# Elastic constant C13, Debye temperature and lattice parameter a for a set of crystals of space group P31m that contain nitrogen

The table below lists the elastic constant C13, Debye temperature and lattice parameter a of 9 crystals of space group P31m that contain nitrogen, calculated with PET-OMat-S in UPET.

| crystal | C13 (GPa) | elastic Debye temperature (K) | a (Å) |
|---|---|---|---|
| Ta2WMo3C3N3 | 201.8 | 557 | 5.1030 |
| Ta2Nb3WC3N3 | 191.7 | 552 | 5.2136 |
| Sc3Al2InN6 | 111.6 | 549 | 5.9196 |
| Al3GaB2N6 | 103.3 | 939 | 5.1291 |
| ScAl2Ga3N6 | 94.7 | 652 | 5.6261 |
| Sc3Al3In5BN12 | 94.5 | 488 | 5.8316 |
| Sc2AlIn3N6 | 90.0 | 453 | 6.0494 |
| In5BN6 | 84.6 | 425 | 5.9199 |
| Al2In3BN6 | 82.5 | 543 | 5.6328 |

- A tendency can be observed for the lattice parameter a to be smaller in crystals whose Debye temperature is higher, though not without exceptions.
- The tendency does not hold for Sc3Al2InN6 and Sc3Al3In5BN12. The Debye temperature is 549 K for Sc3Al2InN6 and 488 K for Sc3Al3In5BN12, but the lattice parameter a of Sc3Al2InN6, 5.9196 Å, is larger than the 5.8316 Å of Sc3Al3In5BN12.
- A mean lattice parameter a of 5.8707 Å is found for the 5 crystals that contain indium, compared with 5.2679 Å for the rest of the table.